### Summary of distance to the site's neighbours, change in volume per atom and density of states near the Fermi level for silicon-doped crystals

Calculations with r2SCAN in the unnamed code gave the distance to the site's neighbours, change in volume per atom and density of states near the Fermi level listed here for 18 silicon-doped crystals.

```
crystal    crystal structure                      defect  mean distance to neighbours (Å)  change in volume (%)  DOS within 0.4 eV of the Fermi level (states/eV per atom)
Cu2GeS3                 Imm2  Si-doped, cell of 30 atoms                             2.17                 -0.89                                                      0.109
Pd                       fcc  Si-doped, cell of 27 atoms                             2.71                 -0.79                                                      1.437
Cu2GeSe3                Imm2  Si-doped, cell of 30 atoms                             2.33                 -0.73                                                      0.175
TiN                rock salt  Si-doped, cell of 54 atoms                             1.95                 -0.63                                                      0.391
TiAlCu2              Heusler  Si-doped, cell of 32 atoms                             2.55                 -0.60                                                      0.434
LaAl3Ag                 I4mm  Si-doped, cell of 45 atoms                             2.62                 -0.52                                                      0.279
PdPtGe                    Pm  Si-doped, cell of 27 atoms                             2.57                 -0.50                                                      0.213
ZrCo6Ge6              P6/mmm  Si-doped, cell of 39 atoms                             2.36                 -0.50                                                      0.575
Hf2Ge                 I4/mcm  Si-doped, cell of 24 atoms                             2.76                 -0.43                                                      0.386
Al                       fcc  Si-doped, cell of 36 atoms                             2.80                 -0.40                                                      0.353
AlPd                   P2_13  Si-doped, cell of 32 atoms                             2.56                 -0.38                                                      0.205
Ga2Mo2C             P6_3/mmc  Si-doped, cell of 40 atoms                             2.85                 -0.22                                                      0.381
AlPt3             Cu3Au type  Si-doped, cell of 32 atoms                             2.74                 -0.18                                                      0.548
ZrAs                P6_3/mmc  Si-doped, cell of 32 atoms                             2.63                 -0.14                                                      0.342
Al2InBSb4                R3m  Si-doped, cell of 32 atoms                             2.75                  2.30                                                      0.093
Ga5AsP2N2                R3m  Si-doped, cell of 30 atoms                             2.38                  3.56                                                      0.109
AlGa4P2N3                R3m  Si-doped, cell of 30 atoms                             2.34                  4.19                                                      0.105
RuO2                P4_2/mnm  Si-doped, cell of 24 atoms                             2.22                  5.08                                                      0.626
```

The change in volume per atom and the distance to the site's neighbours did not appear to be related in any clear way here. The mean change in volume per atom was 2.51 % for the 3 crystals that contain gallium, against 0.05 % for the rest. The change in volume per atom ranged from -0.89 % for Si-doped Cu2GeS3 to 5.08 % for Si-doped RuO2.